## Calculated bulk modulus and Debye temperature for crystals of space group P6_3/mmc

Calculations with PET-OMat-S in UPET give the bulk modulus and Debye temperature of 12 crystals of space group P6_3/mmc. The table collects the results.

| crystal | bulk modulus (GPa) | elastic Debye temperature (K) |
|---|---|---|
| MgVN2 | 217.0 | 861.27 |
| Co2Mo | 197.9 | 480.01 |
| CrCoSi | 191.5 | 480.45 |
| Au | 132.2 | 95.54 |
| Ti2SnP | 104.5 | 377.33 |
| MgVP2 | 97.0 | 449.15 |
| Sc2GaFe3 | 93.8 | 410.85 |
| MgVAs2 | 74.6 | 346.54 |
| GdCuSb | 69.8 | 269.95 |
| GdAlCu | 68.2 | 264.17 |
| CaMg2 | 29.4 | 306.36 |
| Na9Si4 | 19.8 | 278.43 |

- On the whole, the Debye temperature is higher where the bulk modulus is higher. This is a tendency, not a law.
- Au is an exception. Its bulk modulus is higher than that of MgVAs2 (132.2 GPa against 74.6 GPa). Yet its Debye temperature, 95.54 K, is lower than that of MgVAs2, 346.54 K.
- The mean Debye temperature is 552.32 K among the 3 crystals that contain vanadium. It is 329.23 K among all other entries.